Using VASP, the band gap on the k-point mesh, volume per atom and maximum atomic spin moment of 12 crystals of space group C2 that contain oxygen were calculated with PBE+U. The results are set out in the table below. Zero stands for any gap under 0.1 eV.

```
crystal	gap on the k-point mesh (eV)	volume per atom (Å³)	max. spin moment of an atom (μB)
Mg4V6O13	1.08	10.83	2.29
MnMoBiO6	0.44	13.85	3.93
Li2MnGaO4	1.66	9.40	3.85
Mn5MoO8	0.00	12.58	4.61
Li5NiSi2O8	1.17	10.65	2.10
Li3Mn2Ni5O12	0.27	9.53	3.19
Ni2Pb3O8	0.00	13.14	1.76
V2NiCuO7	0.80	13.96	1.79
Ba3Co2Si4O14	1.46	13.78	3.04
Ba3V2Si4O14	0.13	13.91	2.00
LiV2GaO7	2.76	12.42	0.00
MnZnTe3O8	2.61	16.02	4.61
```

Although MnMoBiO6 and V2NiCuO7 are almost alike in volume per atom (13.85 Å³ against 13.96 Å³), they are clearly apart in maximum atomic spin moment, with 3.93 μB and 1.79 μB. Knowing the volume per atom of a crystal in this table tells us little about its maximum atomic spin moment. The mean maximum atomic spin moment is 4.04 μB for the 5 crystals that contain manganese and 1.85 μB for the rest of the table.

The calculations leave open whether each of these crystals can be made, and some of them have so far existed only on paper.